## Work function and mean nearest-neighbour distance of films with (100) faces

We calculated work function and mean nearest-neighbour distance for 13 films with (100) faces with LDA, running CP2K. The values follow.

| crystal | crystal structure | film | work function (eV) | mean nearest-neighbour distance (Å) |
|---|---|---|---|---|
| Ca2ZnN2(100) | I4/mmm | 5.3 Å | 3.56 | 1.989 |
| ZrTiN(100) | Pmn2_1 | 4.8 Å | 3.60 | 1.998 |
| La3Pb7(100) | Cmmm | 9.5 Å | 3.77 | 3.204 |
| LaNi2Ge2(100) | I4/mmm | 4.2 Å | 3.97 | 2.389 |
| AlNi3Si2(100) | – | 8 Å, Al at the surface | 4.18 | 2.256 |
| CaGeBP(100) | P4/nmm | 6.0 Å | 4.25 | 2.195 |
| LaGa3Cu(100) | I4mm | 4.2 Å | 4.28 | 2.588 |
| ZrAl3(100) | I4/mmm | 5.9 Å | 4.35 | 2.729 |
| Mn3P2Te(100) | – | 8 Å, Te at the surface | 4.58 | 2.322 |
| TiSi2(100) | Cmcm | 8.9 Å | 4.68 | 2.446 |
| TlNi2S2(100) | I4/mmm | 3.7 Å | 4.76 | 2.262 |
| CuSe2(100) | Pnnm | 9.9 Å | 5.05 | 2.377 |
| VO2(100) | P4_2/mnm | 6.8 Å | 5.93 | 1.797 |

- The table shows no clear tendency connecting mean nearest-neighbour distance with work function.
- The largest work function is that of VO2(100), at 5.93 eV, and the smallest is that of Ca2ZnN2(100), at 3.56 eV.
- With mean nearest-neighbour distance 2.389 Å for LaNi2Ge2(100) and 2.377 Å for CuSe2(100), the two are close, yet their work functions differ clearly: 3.97 eV against 5.05 eV.